Below are 7 crystals of four elements. For each one the estimated Vickers hardness, longitudinal speed of sound and maximum zone-centre phonon frequency without LO shift were calculated with PET-MAD-S 1.6, using UPET 0.3.1.

| crystal | estimated Vickers hardness (GPa) | longitudinal speed of sound (km/s) | max. phonon at Γ, no LO shift (cm⁻¹) |
|---|---|---|---|
| AlGaIn2Sb4 (Pmm2) | 3.51 | 3.799 | 300.7 |
| AlGa3InSb5 (R3m) | 3.88 | 3.918 | 315.8 |
| GaIn2B3Sb6 (P3m1) | 4.62 | 4.098 | 559.9 |
| Ga6Sb3As2P (Cm) | 5.38 | 4.460 | 326.4 |
| InBSbAs (P3m1) | 5.95 | 4.521 | 596.9 |
| AlGa3SbP3 (Pmm2) | 6.49 | 5.507 | 430.6 |
| Si4GeSnN8 (Pm) | 11.65 | 8.620 | 1049.5 |

Of all the crystals, Si4GeSnN8 has the highest maximum zone-centre phonon frequency without LO shift. It is 1049.5 cm⁻¹. At the other end stands AlGaIn2Sb4, with 300.7 cm⁻¹. There is a trend. A higher maximum zone-centre phonon frequency without LO shift tends to go with a higher longitudinal speed of sound. Compare GaIn2B3Sb6 and Ga6Sb3As2P. The maximum zone-centre phonon frequency without LO shift is higher for GaIn2B3Sb6, 559.9 cm⁻¹ against 326.4 cm⁻¹. Still, the longitudinal speed of sound of GaIn2B3Sb6 is lower, 4.098 km/s against 4.460 km/s.